For 11 films with (110) faces that contain nickel, the table lists the mean nearest-neighbour distance and surface energy as computed with MACE-MPA-0. I ran all calculations in MACE 0.3.16.

| crystal | crystal structure | film | mean nearest-neighbour distance (Å) | surface energy (J/m²) |
|---|---|---|---|---|
| TiNiCu(110) | I4mm | 6.6 Å | 2.50 | 1.70 |
| CoNi2Si6(110) | Immm | 12.3 Å | 2.30 | 1.27 |
| ZrNi(110) | Cmcm | 9.4 Å | 2.62 | 1.87 |
| Co3Ni(110) | P4/mmm | 3.4 Å | 2.38 | 2.49 |
| FeNi2Pt(110) | Imma | 8.5 Å | 2.52 | 1.82 |
| NiPtRu2(110) | P4mm | 5.7 Å | 2.57 | 2.45 |
| Ni(110) | fcc | 4.9 Å | 2.36 | 2.68 |
| In4Ni(110) | Ccce | 11.1 Å | 2.62 | 0.57 |
| Ga2Ni3Sb2(110) | C2/m | 10.9 Å | 2.41 | 0.91 |
| AlNiCu(110) | I4mm | 4.1 Å | 2.46 | 1.38 |
| Fe2Ni3Pt(110) | P4/mmm | 7.3 Å | 2.48 | 2.25 |

In these data, knowing the surface energy of a crystal says little about its mean nearest-neighbour distance.